Calculated density of states near the Fermi level and maximum shift of a host atom for point defects in crystals that contain arsenic

Below are the calculated density of states near the Fermi level and maximum shift of a host atom of 16 point defects in crystals that contain arsenic. The calculations used PBE as implemented in VASP 6.6.1.

```
crystal      crystal structure                                                       defect  DOS within 0.4 eV of the Fermi level (states/eV per atom)  max. shift of a host atom (Å)
Fe2As                   P4/nmm                  Fe vacancy (12-fold site), cell of 23 atoms                                                      1.023                            0.2
La2AlCo2As                P4mm                                 As vacancy, cell of 23 atoms                                                      0.922                            0.1
Zr5Bi3As              P6_3/mcm                                 As vacancy, cell of 35 atoms                                                      0.621                            0.2
TiCu4As2P2              P4/mmm                          As-on-Ti antisite, cell of 36 atoms                                                      0.538                            0.1
NaCuAs                P6_3/mmc                          Cu-on-Na antisite, cell of 24 atoms                                                      0.535                            0.4
MnPdAs                   P-62m         As vacancy (next to 3 Mn and 6 Pd), cell of 26 atoms                                                      0.513                            0.4
Sr4AuPt3As4               Pmm2                   As vacancy (site 3 of 4), cell of 23 atoms                                                      0.462                            0.2
MnCuAs                  P4/nmm                                 Mn vacancy, cell of 23 atoms                                                      0.357                            0.2
GaInSbAs                   R3m                                 Ga vacancy, cell of 27 atoms                                                      0.310                            0.4
In3SbAsN                  P3m1                                  N vacancy, cell of 23 atoms                                                      0.292                            0.7
InPd5As                 P4/mmm                          In-on-As antisite, cell of 28 atoms                                                      0.261                            0.1
SbAs4                     C2/m                                 Sb vacancy, cell of 29 atoms                                                      0.250                            0.4
Ga2SbAs                    R3m  As-on-Ga antisite (next to 1 As and 3 Sb), cell of 28 atoms                                                      0.136                            0.3
GaIn2As2N                 P3m1                          In-on-Ga antisite, cell of 24 atoms                                                      0.107                            0.1
CuAgAs2S2               Pmn2_1                          Cu-on-Ag antisite, cell of 24 atoms                                                      0.097                            0.3
Ga4Sb3As                  P3m1            As-on-Sb antisite (site 1 of 3), cell of 32 atoms                                                      0.057                            0.2
```

The maximum shift of a host atom and the density of states near the Fermi level vary largely independently of one another across the table. Of the crystals in the table, 4 contain gallium. Their mean density of states near the Fermi level is 0.152 states/eV per atom, against 0.489 states/eV per atom for the others. Of all the entries, the Fe vacancy in Fe2As reaches the highest density of states near the Fermi level and the As-on-Sb antisite in Ga4Sb3As the lowest, with 1.023 states/eV per atom and 0.057 states/eV per atom respectively.